**Tabulated change in volume per atom and distance to the site's neighbours of point defects in crystals that contain sulfur**

This table collects the change in volume per atom and distance to the site's neighbours of 10 point defects in crystals that contain sulfur. Each value was calculated in the chgnet package with CHGNet 0.3.0+D3(BJ).

| crystal | crystal structure | defect | change in volume (%) | mean distance to neighbours (Å) |
|---|---|---|---|---|
| SbSBr | Pnma | 25% Pb | 1.86 | 2.975 |
| HfS3 | P2_1/m | Te-doped, cell of 32 atoms | 1.30 | 2.908 |
| ZnHgS2 | P3m1 | 12.5% Sb | 3.44 | 2.681 |
| CdS | wurtzite | 5.56% Sb | 0.81 | 2.644 |
| GaInSeS | P3m1 | 8.33% As | 0.69 | 2.599 |
| HfSn4S10 | P-3m1 | 3.33% Sb | 0.31 | 2.588 |
| TiSnS4 | P-3m1 | Se-doped, cell of 24 atoms | 0.35 | 2.564 |
| SiSeS | P3m1 | Al-doped, cell of 27 atoms | -0.08 | 2.463 |
| ZnS | wurtzite | Ti-doped, cell of 36 atoms | 0.49 | 2.365 |
| CaBe2CS | P3m1 | As-doped, +1.2% biaxial strain in the (0001) plane, cell of 30 atoms | 0.63 | 2.250 |

The change in volume per atom and the distance to the site's neighbours tend to rise together: where the change in volume per atom is larger, the distance to the site's neighbours is mostly larger too. The comparison of As-doped CaBe2CS with HfSn4S10 with 3.33% Sb departs from the trend: the change in volume per atom is 0.63 % for As-doped CaBe2CS and 0.31 % for HfSn4S10 with 3.33% Sb, but the distance to the site's neighbours is 2.250 Å and 2.588 Å, so As-doped CaBe2CS has the smaller value. The largest distance to the site's neighbours in the table belongs to SbSBr with 25% Pb (2.975 Å), the smallest to As-doped CaBe2CS (2.250 Å).